For 6 crystals that contain palladium, the densities of states near the Fermi level were calculated with WC in GPAW and are given in the table. Relaxation of the structures was done first, with PBE. The mean atomic mass column follows directly from each formula.

\begin{tabular}{lrrr}
\hline
crystal & structure & mean atomic mass (u) & DOS within 0.2 eV of the Fermi level (states/eV per atom) \\
\hline
CoPd2PtSi4 & Pm & 72.40 & 0.27 \\
Pd2SiGe & Pmn2\_1 & 78.39 & 0.31 \\
CoPdPt2Si4 & Pm & 83.48 & 0.28 \\
Y4AlPd4Bi & P4/m & 101.73 & 0.57 \\
Y4Pd4SiBi & P4/m & 101.84 & 0.60 \\
AuPdSn8 & C222 & 125.31 & 0.42 \\
\hline
\end{tabular}

Crystals with a higher density of states near the Fermi level mostly have a higher mean atomic mass as well. Compare Pd2SiGe with CoPdPt2Si4: density of states near the Fermi level 0.31 states/eV per atom against 0.28 states/eV per atom, mean atomic mass 78.39 u against 83.48 u. The density of states near the Fermi level of Pd2SiGe is higher, yet its mean atomic mass is lower. Density of states near the Fermi level ranges from 0.27 states/eV per atom for CoPd2PtSi4 to 0.60 states/eV per atom for Y4Pd4SiBi.